**Crystals of three elements: elastic constant C11 and elastic constant C33**

For 8 crystals of three elements, the table gives the elastic constant C11 and elastic constant C33 as PET-OMat-S calculations in UPET 0.3.1 yield them.

| crystal | structure | C11 (GPa) | C33 (GPa) |
|---|---|---|---|
| BaCd2As2 | P-3m1 | 79 | 77.29 |
| Al2GaAs3 | P3m1 | 124 | 131.90 |
| TiCr2Ga5 | I4/mmm | 116 | 156.61 |
| AlRuW | P-62m | 313 | 205.36 |
| YIn2N3 | P-3m1 | 302 | 287.17 |
| Al5Rh4Ir | P4/m | 318 | 299.99 |
| CuRuMo2 | P4mm | 258 | 313.13 |
| Ta6AlPt | P-4m2 | 327 | 331.45 |

At the top of the range in elastic constant C11 stands Ta6AlPt with 327 GPa. At the bottom stands BaCd2As2 with 79 GPa. The elastic constant C33 and the elastic constant C11 mostly rise together in this table. Compare CuRuMo2 with AlRuW: the elastic constant C33 of CuRuMo2, 313.13 GPa, exceeds that of AlRuW, 205.36 GPa, yet the elastic constant C11 of CuRuMo2, 258 GPa, is lower than the 313 GPa of AlRuW.